# Formation energy, volume per atom and density in crystals that contain sulfur

What follows is a table of formation energy, volume per atom and density for 8 crystals that contain sulfur, all of it calculated with PBE in CP2K 2026.2.

<table>
<tr><th>crystal</th><th>structure</th><th>formation energy (eV/atom)</th><th>volume per atom (Å³)</th><th>density (g/cm³)</th></tr>
<tr><td>TaVS5</td><td>I4mm</td><td>-0.471</td><td>31.805</td><td>2.9</td></tr>
<tr><td>Al2SeS</td><td>Pmn2_1</td><td>-0.742</td><td>25.267</td><td>2.7</td></tr>
<tr><td>Mg2TeS</td><td>R-3m</td><td>-0.997</td><td>22.731</td><td>3.8</td></tr>
<tr><td>Sc2GeSe2S2</td><td>Imm2</td><td>-1.304</td><td>22.504</td><td>4.1</td></tr>
<tr><td>NaPSeS</td><td>R3m</td><td>-0.381</td><td>20.445</td><td>3.4</td></tr>
<tr><td>TiNbV2S8</td><td>Cmm2</td><td>-0.957</td><td>18.801</td><td>3.7</td></tr>
<tr><td>LiGaS2</td><td>R3m</td><td>-0.881</td><td>18.404</td><td>3.2</td></tr>
<tr><td>Hf2SO</td><td>P-6m2</td><td>-1.788</td><td>14.525</td><td>11.6</td></tr>
</table>

I see a general tendency for the formation energy to be lower when the density is higher. It is a tendency, not a law. NaPSeS and Al2SeS break the pattern. With 3.4 g/cm³, NaPSeS has the higher density (against 2.7 g/cm³ for Al2SeS), while its formation energy of -0.381 eV/atom is higher than the -0.742 eV/atom of Al2SeS. The highest density in the table belongs to Hf2SO, at 11.6 g/cm³, and the lowest to Al2SeS, at 2.7 g/cm³.

A calculation of this kind cannot settle whether every crystal here can be made, and a few of them exist only on paper.